## Crystals that contain germanium: mean nearest-neighbour distance, maximum zone-centre phonon frequency without LO shift and minimum optical phonon frequency

Here we consider 6 crystals that contain germanium and report their mean nearest-neighbour distance, maximum zone-centre phonon frequency without LO shift and minimum optical phonon frequency, which were calculated at the AM05 level with VASP 6.6.1.

| crystal | mean nearest-neighbour distance (Å) | max. phonon at Γ, no LO shift (cm⁻¹) | min. optical phonon at Γ (cm⁻¹) |
|---|---|---|---|
| TiGe2SnO6 (P4/mmm) | 2.09 | 807 | -246 |
| CoGe (P2_13) | 2.36 | 301 | 146 |
| Si2Ge (Imm2) | 2.37 | 478 | 99 |
| HfPdGe (half-Heusler) | 2.62 | 207 | 172 |
| ZrPdGe (half-Heusler) | 2.64 | 219 | 188 |
| Mg2Ge (antifluorite) | 2.76 | 254 | 217 |

Among these crystals, Mg2Ge has the largest mean nearest-neighbour distance, at 2.76 Å, while TiGe2SnO6 has the smallest, at 2.09 Å. On the whole, the mean nearest-neighbour distance is larger where the minimum optical phonon frequency is higher, although the trend is not strict. Among the departures from this tendency is CoGe. Its minimum optical phonon frequency of 146 cm⁻¹ exceeds the 99 cm⁻¹ of Si2Ge, whereas its mean nearest-neighbour distance (2.36 Å) is smaller than the 2.37 Å found for Si2Ge.

In the table of phonon frequencies, negative values stand for imaginary frequencies. An imaginary frequency means that the structure is not stable in this form.